Films with (010) faces: mean nearest-neighbour distance and minimum direct gap

We calculate the mean nearest-neighbour distance and minimum direct gap of 10 films with (010) faces with PBE, using VASP, and collect the results in the table below.

```
crystal          crystal structure    film  mean nearest-neighbour distance (Å)  minimum direct gap (eV)
YTaO4(010)                    C2/c   5.5 Å                                 1.93                      4.0
TaGaO4(010)                 Pmc2_1  10.0 Å                                 1.95                      2.9
K2TaAgS4(010)                 Fddd   6.8 Å                                 2.54                      2.4
HfPbS3(010)                   Pnma   3.8 Å                                 2.45                      2.3
HfSiO4(010)                   Cmmm   6.6 Å                                 1.84                      2.1
Al4As3F3(010)                   Cm   7.9 Å                                 2.06                      1.9
NaNO2(010)                    Imm2   8.2 Å                                 1.56                      1.8
ZnCd2SeS2(010)                Imm2   6.2 Å                                 2.46                      1.5
Li2PdO2(010)                  Immm   5.7 Å                                 1.94                      1.3
AlIn2Cu3O6(010)               C2/m   9.6 Å                                 1.91                      0.3
```

Across the table, minimum direct gap and mean nearest-neighbour distance vary without a clear pattern between them. At the top of the range for mean nearest-neighbour distance stands K2TaAgS4(010) with 2.54 Å. At the bottom stands NaNO2(010) with 1.56 Å.